For 7 crystals that contain bismuth, the mean nearest-neighbour distance and Debye temperature below were calculated with LDA in CP2K 2026.2.

| crystal | structure | mean nearest-neighbour distance (Å) | elastic Debye temperature (K) |
|---|---|---|---|
| Cd2BiSbO6 | R3 | 2.09 | 311.39 |
| Al3BiO6 | R3 | 1.91 | 610.02 |
| Ca2BiCl | P3m1 | 2.85 | 163.70 |
| Ca4Bi2O | I4/mmm | 2.65 | 283.36 |
| AlIn2Bi3 | P3m1 | 2.79 | 168.94 |
| GaIn2BiP2 | P3m1 | 2.49 | 250.32 |
| In2BiAs | I-42d | 2.69 | 189.49 |

At 2.85 Å, the mean nearest-neighbour distance of Ca2BiCl is the largest. At 1.91 Å, that of Al3BiO6 is the smallest. Crystals with a higher Debye temperature mostly have a smaller mean nearest-neighbour distance. Compare Ca4Bi2O and GaIn2BiP2: Ca4Bi2O has the higher Debye temperature (283.36 K, 250.32 K), but the larger mean nearest-neighbour distance (2.65 Å, 2.49 Å).